Crystals of space group Immm: maximum atomic spin moment, formation energy and volume per atom

This table holds calculated maximum atomic spin moment, formation energy and volume per atom for 17 crystals of space group Immm. The method was PBE+U, and the program was VASP. The mean atomic mass is not a calculated result. It follows from the formula.

\begin{tabular}{lrrrr}
\hline
crystal & mean atomic mass (u) & max. spin moment of an atom (μB) & formation energy (eV/atom) & volume per atom (Å³) \\
\hline
Ba2Co3O5 & 53.15 & 2.58 & -1.91 & 14.3 \\
MnAgF5 & 36.83 & 3.54 & -2.21 & 15.0 \\
Sr3Fe2O5 & 45.45 & 3.68 & -2.46 & 15.0 \\
Fe2CoO3 & 36.44 & 3.70 & -1.38 & 10.3 \\
SrCaMn4O8 & 33.96 & 3.74 & -2.33 & 13.6 \\
SrMn3Fe4O12 & 33.39 & 4.21 & -1.94 & 10.7 \\
Mn3Fe4PbO12 & 39.37 & 4.25 & -1.73 & 10.8 \\
YMn3Fe4O12 & 33.45 & 4.27 & -2.08 & 10.6 \\
EuYIr2As4 & 115.62 & 6.68 & -0.71 & 20.0 \\
EuFe10Os2 & 83.91 & 6.69 & 0.10 & 13.4 \\
EuIn6Ag6 & 114.47 & 6.75 & -0.18 & 22.1 \\
Gd3Zn7Au4 & 122.66 & 6.94 & -0.50 & 19.3 \\
GdAl6Cu6 & 53.88 & 6.94 & -0.35 & 14.8 \\
Gd3Ag4Ge4 & 108.52 & 6.95 & -0.52 & 20.9 \\
GdMg4Zn2Al6 & 42.09 & 6.95 & -0.04 & 19.8 \\
Gd6GaPt2 & 155.93 & 7.02 & -0.66 & 27.1 \\
GdV2Fe10 & 62.89 & 7.04 & -0.06 & 13.0 \\
\hline
\end{tabular}

A larger maximum atomic spin moment usually goes with a higher formation energy in this table. Gd6GaPt2 goes against this. Its maximum atomic spin moment is larger than that of EuFe10Os2 (7.02 μB against 6.69 μB). Yet its formation energy is lower (-0.66 eV/atom against 0.10 eV/atom). Mean maximum atomic spin moment: 3.78 μB for the 7 crystals that contain oxygen, 6.55 μB for the others. Sr3Fe2O5 and Fe2CoO3 have nearly the same maximum atomic spin moment, 3.68 μB and 3.70 μB. Their formation energy differs clearly: -2.46 eV/atom against -1.38 eV/atom. The maximum atomic spin moment spans from 2.58 μB for Ba2Co3O5 to 7.04 μB for GdV2Fe10.